## Mean nearest-neighbour distance and minimum direct gap across crystals of space group Imm2

The table lists the mean nearest-neighbour distance and minimum direct gap of 12 crystals of space group Imm2, calculated with PBEsol in VASP.

```
crystal      mean nearest-neighbour distance (Å)  minimum direct gap (eV)
Mg2SiH2O5                                   1.47                    4.609
TiSiO4                                      1.67                    3.964
CrW2TeO12                                   1.81                    0.406
CaGe6N8                                     1.87                    3.164
B3As2P                                      1.99                    1.694
BaZrAl2O6                                   1.99                    3.257
ZnCd2SeS2                                   2.41                    1.029
Ga3In2As3P2                                 2.45                    0.269
Ga2In3As2P3                                 2.48                    0.288
Al2Ga3Sb4P                                  2.58                    0.263
Sc2Ga3Sb5                                   2.69                    0.679
Cs2SnI4Br2                                  3.04                    0.214
```

Cs2SnI4Br2 shows the smallest minimum direct gap, 0.214 eV, and Mg2SiH2O5 the largest, 4.609 eV. A larger mean nearest-neighbour distance tends to go with a smaller minimum direct gap. Sc2Ga3Sb5 breaks the pattern relative to Ga3In2As3P2. Its mean nearest-neighbour distance is larger (2.69 Å against 2.45 Å), and still its minimum direct gap is larger (0.679 eV against 0.269 eV). Crystals that contain oxygen (4 of them) reach a mean minimum direct gap of 3.059 eV, against 0.950 eV for the rest.